## Data set: band gap, mean nearest-neighbour distance and surface energy of films that contain fluorine

Each row of the table corresponds to one of 15 films that contain fluorine and gives its band gap, mean nearest-neighbour distance and surface energy. The values were calculated with LDA using GPAW 26.7.0.

\begin{tabular}{lrrrrr}
\hline
crystal & crystal structure & film & band gap (eV) & mean nearest-neighbour distance (Å) & surface energy (J/m²) \\
\hline
MgZnF4(100) & Cmmm & 12.9 Å & 4.467 & 1.9388 & 0.699 \\
NaYF4(11-20) & R-3m & 3.8 Å & 6.530 & 2.1249 & 0.541 \\
TaVF(010) & Cm & 4.6 Å & 0.000 & 2.0662 & 1.788 \\
RbF(001) & rock salt & 8.2 Å & 5.124 & 2.7106 & 0.234 \\
SnF2(111) & fluorite & 16.7 Å & 3.013 & 2.3187 & 0.151 \\
Cs2ZrF6(10-10) & P-3m1 & 21.4 Å & 6.893 & 2.1991 & 0.238 \\
ZnCdPF(11-20) & P-6m2 & 8.1 Å & 0.868 & 2.2748 & 0.394 \\
LuOF(0001) & R-3m & 18.6 Å & 4.616 & 2.2257 & 1.301 \\
Sr2CaF6(11-20) & P-3m1 & 7.9 Å & 5.792 & 2.3176 & 0.692 \\
CdF2(110) & fluorite & 7.5 Å & 2.917 & 2.2379 & 0.736 \\
CuAgF4(001) & P2\_1/c & 10.6 Å & 0.000 & 1.8743 & 0.295 \\
SrF2(110) & fluorite & 10.0 Å & 5.697 & 2.4052 & 0.718 \\
NaBiF4(11-20) & R-3m & 8.0 Å & 4.255 & 2.2063 & 0.349 \\
NaF(001) & rock salt & 9.0 Å & 5.926 & 2.2532 & 0.393 \\
RbGaF4(100) & I-4m2 & 11.1 Å & 4.875 & 1.9688 & 0.078 \\
\hline
\end{tabular}

- There is no evident connection between the surface energy and the band gap of the crystals listed here.
- The surface energy is highest for TaVF(010), with 1.788 J/m², and lowest for RbGaF4(100), with 0.078 J/m².
- ZnCdPF(11-20) and NaF(001) have nearly the same surface energy, 0.394 J/m² and 0.393 J/m², but clearly different band gaps, 0.868 eV and 5.926 eV.